For 8 crystals of three elements, we calculated the volume per atom and density with r2SCAN+SOC, using the unnamed code. The results are collected in the table that follows. The mean atomic mass in the table is not a result of the calculations. It follows directly from the chemical formula.

```
crystal                    volume per atom (Å³)  density (g/cm³)  mean atomic mass (u)
HfSiO4 (I4_1/amd)                          10.8              6.9                 45.10
KTaO3 (cubic perovskite)                   12.7              7.0                 53.61
BaTiO3 (P4mm)                              13.0              6.0                 46.64
LuOs2B2 (I4/mmm)                           13.0             14.8                115.41
BaZrO3 (cubic perovskite)                  14.9              6.2                 55.31
SrCo2As2 (I4/mmm)                          18.1              6.5                 71.07
CaPd2Ge2 (I4/mmm)                          18.8              7.0                 79.64
AgInTe2 (I-42d)                            34.1              5.8                119.47
```

No crystal here exceeds AgInTe2 in volume per atom, which reaches 34.1 Å³, and none falls below HfSiO4, at 10.8 Å³. Crystals with a larger volume per atom tend to have a higher mean atomic mass as well. Compare SrCo2As2 and LuOs2B2: the volume per atom is larger for SrCo2As2 (18.1 Å³, against 13.0 Å³), while the mean atomic mass is lower (71.07 u, against 115.41 u). The 4 crystals that contain oxygen have a mean volume per atom of 12.8 Å³, while the rest average 21.0 Å³.